Calculated band gaps of crystals of four elements

The table below lists the band gaps of 15 crystals of four elements, as calculated with HSEsol in the unnamed code. The underlying structures are those obtained from an earlier relaxation with LDA. Mean atomic masses are fixed by the chemical formula and therefore require no calculation. The calculations say nothing about whether all of these crystals can be prepared, and some of them have so far existed only on paper.

| crystal | band gap (eV) | mean atomic mass (u) |
|---|---|---|
| Li2TaNbO6 (C2/c) | 5.3 | 38 |
| Li2TaNbO6 (C2/m) | 5.2 | 38 |
| BaBiClO2 (Cmcm) | 4.4 | 83 |
| ZrSiGe2O8 (Cmm2) | 4.3 | 33 |
| SiGe2SnO8 (Cmm2) | 4.0 | 35 |
| CaMgCo4O8 (Amm2) | 2.9 | 31 |
| Cs2ZrI5Br (I4mm) | 2.4 | 119 |
| RbVCrO6 (Imma) | 1.5 | 32 |
| Ga2BSbP2 (P1) | 0.9 | 56 |
| Ga4B2Sb5P (P1) | 0.6 | 78 |
| SrLaCuO4 (I4mm) | 0.0 | 51 |
| SrEuCuO4 (I4mm) | 0.0 | 52 |
| BaLaFe2O6 (Fm-3m) | 0.0 | 48 |
| RbVNiO6 (Imma) | 0.0 | 32 |
| RbVMnO6 (Imma) | 0.0 | 32 |

The band gap and the mean atomic mass show no evident connection across these crystals. Averaged over the 3 crystals that contain vanadium, the band gap is 0.5 eV. For the remaining crystals the average is 2.5 eV.